Calculated volume per atom, shear modulus, Debye temperature and density of crystals that contain indium

Table below has 17 crystals that contain indium. Columns: volume per atom, shear modulus, Debye temperature and density. All values calculated with PET-OMAD-S in UPET 0.3.1.

```
crystal             volume per atom (Å³)  shear modulus (GPa)  elastic Debye temperature (K)  density (g/cm³)
ScAlIn2N4 (R-3m)                    11.1                108.5                         598.44              6.7
LiIn2Pt (Heusler)                   17.3                 27.6                         211.56             10.4
GaIn2AsN2 (Imm2)                    17.5                 39.7                         321.00              6.4
InAg3 (Cu3Au type)                  17.8                 21.0                         184.83             10.3
GaInS2 (P4/mmm)                     19.9                 22.1                         255.16              5.2
Lu3InPt3Sn2 (Amm2)                  20.4                 44.0                         222.71             13.3
Al2Ga2InP5 (Imm2)                   21.2                 39.3                         394.60              3.6
InAg (P6/mmm)                       22.1                 22.2                         194.31              8.4
Al2Ga2InAs5 (Imm2)                  23.8                 32.7                         302.05              4.8
Y3InAg2 (P-3m1)                     23.9                 24.2                         217.10              6.9
AlGaInAs3 (Imm2)                    24.5                 30.5                         283.53              4.9
Al3In3As5P (P3m1)                   25.0                 29.0                         285.55              4.6
GaInAs2 (P-4m2)                     25.4                 29.2                         260.98              5.5
Ga4In2Sb3AsP2 (P1)                  26.2                 28.9                         259.86              5.3
In3Te2S (P-3m1)                     26.6                 17.1                         180.94              6.6
In3As2P (P3m1)                      27.3                 26.8                         247.34              5.3
In4Sb3P (P-43m)                     32.1                 19.8                         197.86              5.5
```

Trend: higher Debye temperature, higher shear modulus. It holds for most rows, not all. Not all pairs follow. For Al3In3As5P, Debye temperature is 285.55 K and shear modulus is 29.0 GPa. For Lu3InPt3Sn2, Debye temperature is 222.71 K and shear modulus is 44.0 GPa. So the higher Debye temperature comes with the lower shear modulus here.

Largest value of Debye temperature is for ScAlIn2N4 (598.44 K). Smallest is for In3Te2S (180.94 K). Split the table. The 5 crystals that contain aluminium have a mean Debye temperature of 372.83 K. The remaining ones have 229.47 K.